## Calculated density of states near the Fermi level and substitution energy of indium-doped crystals

We begin with a table of 18 indium-doped crystals and their density of states near the Fermi level and substitution energy. The values come from calculations with rev-vdW-DF2, carried out in VASP.

```
crystal     crystal structure                                                               defect  DOS within 0.4 eV of the Fermi level (states/eV per atom)  substitution energy (eV)
PtSe2               CdI2 type                                           In-doped, cell of 27 atoms                                                       0.31                      0.40
SnO                    P4/nmm                                           In-doped, cell of 32 atoms                                                       0.09                      0.47
FeI2                CdI2 type                                           In-doped, cell of 24 atoms                                                       0.91                     −0.94
HfTiSe2S2                P2/m                                           In-doped, cell of 24 atoms                                                       0.25                      3.18
TaPtSe4                 P-3m1                                           In-doped, cell of 24 atoms                                                       0.48                      0.52
ZrHfTe2Se2              P-3m1                                           In-doped, cell of 24 atoms                                                       0.29                      2.71
TiMoTe4                 P-6m2                                           In-doped, cell of 24 atoms                                                       0.70                      2.51
TaMoTe2Se2               P3m1                                           In-doped, cell of 24 atoms                                                       0.68                      3.02
Ti2SnS6                 P-31m                                           In-doped, cell of 27 atoms                                                       0.33                      3.35
VWTe2S2                 P-6m2                                           In-doped, cell of 24 atoms                                                       0.62                      2.87
Pt4Se7S                    Pm                                           In-doped, cell of 24 atoms                                                       0.24                      0.00
PtSeS                   P-3m1                                           In-doped, cell of 24 atoms                                                       0.23                      0.05
FeTe                     Cmme  In-doped, −2.4% biaxial strain in the (001) plane, cell of 32 atoms                                                       0.87                      1.51
ZnSiAsP                   R3m                                           In-doped, cell of 28 atoms                                                       0.27                      0.52
AlCuSe2                  Amm2                                           In-doped, cell of 36 atoms                                                       0.20                      0.58
TiPtS4                  P-3m1                                           In-doped, cell of 24 atoms                                                       0.22                      3.46
NbWTe2Se2                P3m1                                           In-doped, cell of 24 atoms                                                       0.69                      2.60
WSnTe4                  P-6m2                                           In-doped, cell of 24 atoms                                                       0.40                      0.00
```

In this table the substitution energy and the density of states near the Fermi level show no clear relation to each other. The 4 crystals that contain titanium have a mean substitution energy of 3.12 eV, while the others average 1.02 eV. Of all the crystals listed, In-doped TiPtS4 has the highest substitution energy, at 3.46 eV. The lowest substitution energy belongs to In-doped FeI2, at −0.94 eV.